The table lists the formation energy and band gap of 10 crystals of space group Pmma that contain silicon, calculated with PBEsol in CP2K 2026.2. The mean atomic mass does not come from the calculations. It follows directly from the formula.

| crystal | formation energy (eV/atom) | mean atomic mass (u) | band gap (eV) |
|---|---|---|---|
| Pt2SiGe | -0.500 | 123 | 0.00 |
| PtSi | -0.298 | 112 | 0.00 |
| Pd2SiGe | -0.453 | 78 | 0.00 |
| SiGe | 0.026 | 50 | 0.23 |
| Ti2SiGe | -0.429 | 49 | 0.00 |
| HfSiO4 | -3.016 | 45 | 4.55 |
| WSiO5 | -2.164 | 42 | 0.00 |
| SnSiO4 | -1.804 | 35 | 1.98 |
| SiGeO4 | -2.039 | 27 | 3.62 |
| TiSiO4 | -2.858 | 23 | 3.30 |

In general, where the mean atomic mass is higher, the band gap is smaller. Compare SiGe and WSiO5. The mean atomic mass of SiGe is higher, 50 u against 42 u, yet its band gap of 0.23 eV is larger than the 0.00 eV of WSiO5.

Calculated with PBEsol, band gaps usually fall below measured ones.